## Point defects in crystals that contain gallium: outward shift of the neighbours and defect formation energy

The table below lists the outward shift of the neighbours and defect formation energy of 16 point defects in crystals that contain gallium. All values were calculated with SevenNet-0+D3(BJ) in SevenNet.

| crystal | crystal structure | defect | mean outward shift of neighbours (Å) | defect formation energy (eV) |
|---|---|---|---|---|
| Sc3GaO6 | R-3 | O vacancy, cell of 39 atoms | −0.110 | 6.18 |
| Al5Ga3Sb4P4 | R3m | Al vacancy (site 3 of 5), cell of 47 atoms | −0.464 | 1.86 |
| AlGa5As4P2 | Pm | P-on-As antisite (site 3 of 4), cell of 24 atoms | −0.065 | −0.23 |
| Al2GaIn2N5 | R3m | In-on-Al antisite (site 1 of 2), cell of 30 atoms | 0.212 | 2.65 |
| Al5GaP6 | C222 | Al-on-P antisite (next to 3 Al and 1 Ga), cell of 24 atoms | 0.167 | 2.71 |
| Al2GaP3 | P3m1 | P vacancy (next to 3 Al and 1 Ga), cell of 23 atoms | −0.323 | 3.41 |
| GaAlP2 | P-4m2 | P-on-Al antisite, cell of 32 atoms | −0.040 | 1.64 |
| ScAlGa2N4 | P3m1 | Al vacancy, cell of 31 atoms | 0.315 | 9.07 |
| AlGa2In2As5 | R3m | In-on-As antisite (site 2 of 5), cell of 30 atoms | 0.101 | 1.37 |
| Ga6Sb5As | P3m1 | Sb vacancy (site 1 of 5), cell of 35 atoms | −0.571 | 1.93 |
| Ga2NiS4 | – | Ga vacancy, sheet, cell of 27 atoms | −0.286 | 2.09 |
| Ga2TeSe | P-6m2 | Ga vacancy (next to 1 Ga and 3 Se), cell of 31 atoms | −0.522 | 1.82 |
| GaInAs2 | R3m | In-on-As antisite (next to 1 Ga and 3 In), cell of 28 atoms | 0.105 | 1.34 |
| Ga2In2SeS3 | P3m1 | Se-on-Ga antisite (site 2 of 2), cell of 32 atoms | 0.163 | 2.00 |
| Ga4Se3S | P3m1 | Se-on-S antisite, cell of 32 atoms | 0.037 | 0.23 |
| Ga3InSe3S | P3m1 | S vacancy, +2% biaxial strain in the (0001) plane, cell of 31 atoms | −0.052 | 2.43 |

No crystal here exceeds the Al vacancy in ScAlGa2N4 in outward shift of the neighbours, which reaches 0.315 Å, and none falls below the Sb vacancy in Ga6Sb5As, which comes to −0.571 Å. Sorting by defect formation energy does not put the outward shift of the neighbours values into any recognisable order. The 5 crystals that contain indium have a mean outward shift of the neighbours of 0.106 Å, the others one of −0.169 Å.

The defect energies are given for neutral defects, with atoms exchanged with the pure elements.